We calculate the formation energy, net spin moment per atom and volume per atom of 10 crystals of space group Cm with PBE in VASP 6.6.1, and the following table reports the results.

| crystal | formation energy (eV/atom) | net moment per atom (μB) | volume per atom (Å³) |
|---|---|---|---|
| CrRe7Ge14 | 0.029 | 0.0 | 15.52 |
| Zr3Mn8Zn | -0.128 | 0.0 | 13.88 |
| Ni4Sn3Sb9 | -0.149 | 0.0 | 24.38 |
| Mn2Al10Ga2Tc | -0.217 | 0.1 | 14.99 |
| Al5FeNiCu3 | -0.217 | 0.0 | 14.26 |
| MnZnCd2Te4 | -0.361 | 0.6 | 33.38 |
| MgCu5O6 | -0.782 | 0.2 | 11.77 |
| MgMnS2 | -0.853 | 1.2 | 18.00 |
| BeCu3O4 | -0.957 | 0.3 | 10.20 |
| MgZn2CuO4 | -1.455 | 0.1 | 12.24 |

A larger net spin moment per atom tends to go with a lower formation energy in this table. Compare MnZnCd2Te4 with MgZn2CuO4. The net spin moment per atom of MnZnCd2Te4 is larger (0.6 μB against 0.1 μB), while its formation energy is higher (-0.361 eV/atom against -1.455 eV/atom). For the 4 crystals that contain manganese, the net spin moment per atom averages 0.5 μB. The remaining crystals average 0.1 μB. Such calculations do not establish that all of these crystals can be made, and some of them have so far appeared only on paper.